### Table of basal-plane lattice thermal conductivity at 300 K, shear modulus and lattice parameter a for a set of crystals of space group P6_3/mmc that contain oxygen

The following table gives calculated values for 6 crystals of space group P6_3/mmc that contain oxygen. The basal-plane lattice thermal conductivity at 300 K, shear modulus and lattice parameter a were computed with PET-OMAD-S, and all runs were performed with UPET.

```
crystal,basal-plane lattice thermal conductivity at 300 K (W/(m K)),shear modulus (GPa),a (Å)
YCuO2,15.95,54.94,3.513
YAgO2,12.52,45.00,3.486
ScAgO2,14.76,26.57,3.190
GaAgO2,19.10,45.59,2.986
AlAgO2,42.20,63.07,2.882
AlCuO2,46.28,76.60,2.851
```

In general, the higher the shear modulus, the higher the basal-plane lattice thermal conductivity at 300 K, with some exceptions. This does not hold for YCuO2 and GaAgO2. The shear modulus is 54.94 GPa for YCuO2 and 45.59 GPa for GaAgO2, while the basal-plane lattice thermal conductivity at 300 K is 15.95 W/(m K) and 19.10 W/(m K), so the basal-plane lattice thermal conductivity at 300 K of YCuO2 is lower.